Data memo: density of states near the Fermi level, formation energy, density and minimum optical phonon frequency of crystals of four elements

The table lists the density of states near the Fermi level, formation energy, density and minimum optical phonon frequency of 8 crystals of four elements, calculated with PBE in VASP.

| crystal | structure | DOS within 0.2 eV of the Fermi level (states/eV per atom) | formation energy (eV/atom) | density (g/cm³) | min. optical phonon at Γ (cm⁻¹) |
|---|---|---|---|---|---|
| MnCoNiPb | F-43m | 0.82 | 0.209 | 10.75 | 157 |
| TiAlCoCu | P4mm | 0.73 | -0.355 | 6.24 | 141 |
| TiAlCoMo | Pmmm | 1.10 | -0.259 | 6.79 | 115 |
| AlNiAgPt | P4mm | 0.45 | -0.249 | 11.16 | 99 |
| AlCoAgPt | P4mm | 0.90 | -0.157 | 11.18 | 89 |
| CoCuSbP | P3m1 | 0.53 | -0.090 | 7.14 | 65 |
| LiInTeO | Pmm2 | 0.26 | -0.948 | 5.00 | 58 |
| TiNbPb2O6 | P4/mmm | 0.25 | -2.182 | 8.26 | -33 |

The minimum optical phonon frequency is highest for MnCoNiPb, at 157 cm⁻¹, and lowest for TiNbPb2O6, at -33 cm⁻¹. Sorting by minimum optical phonon frequency shows a tendency: a higher minimum optical phonon frequency is usually paired with a higher density of states near the Fermi level. One exception is MnCoNiPb against TiAlCoMo: MnCoNiPb has the higher minimum optical phonon frequency (157 cm⁻¹ against 115 cm⁻¹), yet its density of states near the Fermi level is lower (0.82 states/eV per atom against 1.10 states/eV per atom). Likewise, TiAlCoCu and AlCoAgPt do not follow the tendency: although the minimum optical phonon frequency of TiAlCoCu (141 cm⁻¹) is higher than that of AlCoAgPt (89 cm⁻¹), the density of states near the Fermi level of TiAlCoCu (0.73 states/eV per atom) is lower than that of AlCoAgPt (0.90 states/eV per atom). Averaged over the 5 crystals that contain cobalt, the minimum optical phonon frequency is 113 cm⁻¹. Over the remaining crystals it is 41 cm⁻¹. In the table below, negative phonon frequencies denote imaginary modes. An imaginary mode indicates that the structure is not stable in this form. Some of these crystals exist only on paper, and calculations of this kind do not show which ones can be made.